Worked example on crystals of space group Ibam: bulk modulus, density and Young's modulus

In the table, 10 crystals of space group Ibam appear with their bulk modulus, density and Young's modulus. Each value was calculated with PET-OMat-S in UPET 0.3.1.

```json
[
  {"crystal": "Sr2ZnP2", "bulk modulus (GPa)": 48.4, "density (g/cm³)": 4.0, "Young's modulus (GPa)": 65.0},
  {"crystal": "Lu2Fe3Si5", "bulk modulus (GPa)": 157.8, "density (g/cm³)": 7.6, "Young's modulus (GPa)": 250.0},
  {"crystal": "Ca2ZnBi2", "bulk modulus (GPa)": 34.2, "density (g/cm³)": 6.1, "Young's modulus (GPa)": 37.0},
  {"crystal": "Sr2HgP2", "bulk modulus (GPa)": 45.6, "density (g/cm³)": 5.2, "Young's modulus (GPa)": 49.3},
  {"crystal": "Ta8Ni3Pt", "bulk modulus (GPa)": 212.3, "density (g/cm³)": 15.6, "Young's modulus (GPa)": 211.9},
  {"crystal": "Lu2Ru3Si5", "bulk modulus (GPa)": 160.9, "density (g/cm³)": 8.2, "Young's modulus (GPa)": 208.3},
  {"crystal": "K2NaAlAs2", "bulk modulus (GPa)": 21.2, "density (g/cm³)": 2.7, "Young's modulus (GPa)": 35.1},
  {"crystal": "Sr2CdP2", "bulk modulus (GPa)": 45.8, "density (g/cm³)": 4.2, "Young's modulus (GPa)": 55.8},
  {"crystal": "K2NaAlP2", "bulk modulus (GPa)": 24.6, "density (g/cm³)": 2.0, "Young's modulus (GPa)": 41.0},
  {"crystal": "Sr2Au3PdGe4", "bulk modulus (GPa)": 67.0, "density (g/cm³)": 8.9, "Young's modulus (GPa)": 59.9}
]
```

As a rule, though not without exceptions, the crystals with the higher bulk modulus were also those with the higher density. One exception was Sr2ZnP2. Its bulk modulus of 48.4 GPa was higher than the 34.2 GPa of Ca2ZnBi2, but its density of 4.0 g/cm³ was lower than the 6.1 g/cm³ of Ca2ZnBi2. We split the table into the 4 crystals that contain phosphorus and the others. The mean density was 3.9 g/cm³ for the first group and 8.2 g/cm³ for the second. At one end of the range stood Ta8Ni3Pt, with a density of 15.6 g/cm³, the highest density in the table. At the other end stood K2NaAlP2, with 2.0 g/cm³. The values Sr2ZnP2 4.0 g/cm³, Sr2CdP2 4.2 g/cm³, Sr2HgP2 5.2 g/cm³ showed the density rising at each step as one element was taken further down its group.